## Crystals that contain gallium compared by effective hole mass, formation energy and band gap

This table covers 7 crystals that contain gallium. Their effective hole mass, formation energy and band gap were calculated in Quantum ESPRESSO at the PBEsol level. The mean atomic mass column is taken from the formulas rather than computed.

<table>
<tr><th>crystal</th><th>structure</th><th>hole mass (mₑ)</th><th>formation energy (eV/atom)</th><th>mean atomic mass (u)</th><th>band gap (eV)</th></tr>
<tr><td>YGaO3</td><td>Pnma</td><td>1.1</td><td>−2.83</td><td>41.33</td><td>4.008</td></tr>
<tr><td>GaInB2N4</td><td>I-4</td><td>1.1</td><td>−0.57</td><td>32.77</td><td>2.737</td></tr>
<tr><td>AlGa5N6</td><td>P31m</td><td>0.5</td><td>−0.76</td><td>38.30</td><td>2.260</td></tr>
<tr><td>NbGaO4</td><td>Pmc2_1</td><td>3.8</td><td>−2.19</td><td>37.77</td><td>2.126</td></tr>
<tr><td>Al2GaAs2P</td><td>Imm2</td><td>0.3</td><td>−0.43</td><td>50.75</td><td>1.331</td></tr>
<tr><td>AlGa4AsP4</td><td>R3m</td><td>0.2</td><td>−0.42</td><td>50.47</td><td>1.214</td></tr>
<tr><td>Cs4GaPCl12</td><td>R-3m</td><td>2.7</td><td>−1.45</td><td>58.76</td><td>0.711</td></tr>
</table>

The largest effective hole mass in the table belongs to NbGaO4 (3.8 mₑ), the smallest to AlGa4AsP4 (0.2 mₑ). Broadly, a higher formation energy goes with a smaller effective hole mass in this set. Cs4GaPCl12 runs against this trend: its formation energy is higher than that of YGaO3 (−1.45 eV/atom against −2.83 eV/atom), yet its effective hole mass, at 2.7 mₑ, is larger than the 1.1 mₑ of YGaO3.